# Crystals that contain oxygen compared by maximum atomic spin moment, volume per atom and density

For 8 crystals that contain oxygen, the following table gives the maximum atomic spin moment, volume per atom and density as calculated with optB88-vdW in SIESTA. The mean atomic mass is included for reference and follows from the formula alone.

```
crystal     structure  max. spin moment of an atom (μB)  mean atomic mass (u)  volume per atom (Å³)  density (g/cm³)
CoH2O2          P-3m1                               2.6                    19                  7.75             3.98
Cr3Fe2O8          R3m                               3.7                    30                 10.68             4.73
Ti2NbMoO8        C2/m                               1.3                    34                 11.19             5.10
MnZnO2         Pmc2_1                               4.5                    38                 12.85             4.92
Ni2SCl2O         Pmm2                               0.3                    39                 16.44             3.98
BaCaRu2O6       I-42m                               1.2                    48                 12.53             6.30
BaSrLaRuO6         R3                               1.9                    56                 15.51             6.01
Ba2TaRuO6      P4/mmm                               0.5                    65                 13.66             7.93
```

Looking down the volume per atom column, the largest value belongs to Ni2SCl2O (16.44 Å³) and the smallest to CoH2O2 (7.75 Å³). The mean atomic mass and the volume per atom mostly go up together in this table: a higher mean atomic mass usually comes with a larger volume per atom. Not all crystals follow this pattern. The mean atomic mass is higher for Ba2TaRuO6 (65 u) than for Ni2SCl2O (39 u), whereas the volume per atom of Ba2TaRuO6 (13.66 Å³) is smaller than that of Ni2SCl2O (16.44 Å³).